The data set contains 7 crystals of space group P3m1. For each, the minimum direct gap and effective electron mass were calculated with LDA, using FLEUR. The crystal structures were relaxed beforehand with r2SCAN+D3(BJ).

```
crystal  minimum direct gap (eV)  electron mass (mₑ)
HfSeS                      1.459               0.508
SiSeS                      1.347               0.332
SnSeS                      1.210               0.343
BiTeI                      1.171               0.274
ZrSeS                      1.162               0.560
ScAlSe3                    1.085               0.205
Sn4TeS7                    0.716               0.404
```

The minimum direct gap does not follow the effective electron mass in any evident way within this set. Within the table, the minimum direct gap is largest for HfSeS, at 1.459 eV, and smallest for Sn4TeS7, at 0.716 eV.